The calculations used SevenNet-0 as implemented in SevenNet. They were carried out for 13 crystals that contain scandium. The table gives the resulting elastic constant C44, elastic constant C12 and Young's modulus. Unlike the other columns, the mean atomic mass is fixed by the formula.

| crystal | C44 (GPa) | C12 (GPa) | Young's modulus (GPa) | mean atomic mass (u) |
|---|---|---|---|---|
| YSc2Al2N5 (R3m) | 101.7 | 193 | 206 | 30.28 |
| Sc2AlGa2N5 (R3m) | 93.7 | 160 | 246 | 32.64 |
| Sc2AlInO6 (P-6m2) | 77.5 | 158 | 176 | 32.77 |
| ScTiCo4 (F-43m) | 57.5 | 143 | 119 | 54.76 |
| ScNbFe4 (F-43m) | 65.1 | 140 | 144 | 60.21 |
| ScAl2InN4 (P-42m) | 93.4 | 135 | 185 | 33.72 |
| ScN (zinc blende) | 72.5 | 131 | 135 | 29.48 |
| ScAl2GaN4 (P3m1) | 64.7 | 124 | 203 | 28.08 |
| YScInN3 (P3m1) | 64.8 | 112 | 181 | 48.45 |
| Sc3C2Br (P-3m1) | 25.6 | 74 | 122 | 39.80 |
| Sc2GaInS6 (R3) | 23.3 | 65 | 67 | 46.68 |
| Sc2InBN4 (P4/mmm) | 70.7 | 48 | 195 | 33.95 |
| ScAuTe2 (R-3m) | 8.9 | 20 | 32 | 124.28 |

No crystal in the table exceeds the Young's modulus of Sc2AlGa2N5, which is 246 GPa. None falls below that of ScAuTe2, which is 32 GPa. The table shows a tendency. A higher elastic constant C44 usually comes with a higher Young's modulus.

Sc2AlInO6 and ScAl2GaN4 go against this tendency. Sc2AlInO6 has the higher elastic constant C44, 77.5 GPa against 64.7 GPa. Yet its Young's modulus is lower, 176 GPa against 203 GPa. Split the table into the 7 crystals that contain nitrogen and the others. The mean Young's modulus is 193 GPa in the first group. It is 110 GPa in the second.